For this exercise we calculated the band gaps of 8 crystals that contain nitrogen with LDA, using SIESTA, and collected the results in the table. Each crystal structure was first relaxed with PBEsol, and the calculations started from these geometries. The mean atomic mass in the table is not a result of the calculations. It follows from the formula alone.

```
crystal	structure	band gap (eV)	mean atomic mass (u)
NaLiAsPN4	I-4	3.9	24
YSc2Ga3N6	Cm	0.8	39
InB3As2N2	R3m	0.0	41
HfSi2N4	P2_1/m	2.2	42
ScGa2InN4	P3m1	1.2	44
ZrHf2Ti2N5	I4/mmm	0.0	61
HfTaNb2N4	R-3m	0.0	75
TiWN	P3m1	0.0	82
```

Crystals with a higher mean atomic mass mostly have a smaller band gap, although this is a tendency rather than a strict rule. A counterexample is found in HfSi2N4 and YSc2Ga3N6: 42 u against 39 u in mean atomic mass, so HfSi2N4 has the higher mean atomic mass, but 2.2 eV against 0.8 eV in band gap, so its band gap is larger.